Calculations with PBEsol in the unnamed plane-wave code gave the maximum shift of a host atom, density of states near the Fermi level and defect formation energy shown here. The set covers 11 point defects in crystals that contain thorium.

| crystal | crystal structure | defect | max. shift of a host atom (Å) | DOS within 0.4 eV of the Fermi level (states/eV per atom) | defect formation energy (eV) |
|---|---|---|---|---|---|
| ThB6 | Pm-3m | H interstitial, cell of 29 atoms | 0.034 | 0.222 | 1.056 |
| ThRu2Ge2 | I4/mmm | Ru-on-Th antisite, cell of 25 atoms | 0.138 | 0.537 | 5.138 |
| ThAl3 | P6_3/mmc | Th-on-Al antisite, cell of 24 atoms | 0.273 | 0.580 | 1.462 |
| ThAl2 | P6/mmm | Th interstitial, cell of 37 atoms | 0.948 | 0.618 | 5.520 |
| ThSi2 | I4_1/amd | Th vacancy, cell of 29 atoms | 0.049 | 0.658 | 3.979 |
| ThGaSi | I-4m2 | Si-on-Ga antisite, cell of 30 atoms | 0.049 | 0.662 | −0.061 |
| ThCr2Si2 | I4/mmm | Cr interstitial, cell of 26 atoms | 1.052 | 0.833 | 3.127 |
| ThAu | Cmcm | Au vacancy, +1.5% biaxial strain in the (001) plane, cell of 23 atoms | 0.176 | 1.078 | 2.185 |
| ThRu2 | I4_1/amd | Ru vacancy, +1% biaxial strain in the (001) plane, cell of 23 atoms | 0.082 | 1.120 | 1.279 |
| Th2Ni17 | P6_3/mmc | Ni vacancy (10-fold site), cell of 37 atoms | 0.074 | 1.400 | 1.391 |
| Th3Y | Cu3Au type | Th-on-Y antisite, cell of 32 atoms | 0.013 | 1.571 | −0.012 |

A higher defect formation energy usually goes with a larger maximum shift of a host atom in this table. The Th vacancy in ThSi2 goes against this. Its defect formation energy is higher than that of the Th-on-Al antisite in ThAl3 (3.979 eV against 1.462 eV). Yet its maximum shift of a host atom is smaller (0.049 Å against 0.273 Å).

Likewise, the Ru-on-Th antisite in ThRu2Ge2 does not follow the tendency when set against the Cr interstitial in ThCr2Si2. Its defect formation energy is 5.138 eV, while the Cr interstitial in ThCr2Si2 has 3.127 eV. So the Ru-on-Th antisite in ThRu2Ge2 has the higher defect formation energy. Its maximum shift of a host atom of 0.138 Å is still smaller than the 1.052 Å of the Cr interstitial in ThCr2Si2. The maximum shift of a host atom spans from 0.013 Å for the Th-on-Y antisite in Th3Y to 1.052 Å for the Cr interstitial in ThCr2Si2.

The defects are neutral. Their energies are for atoms exchanged with the pure elements.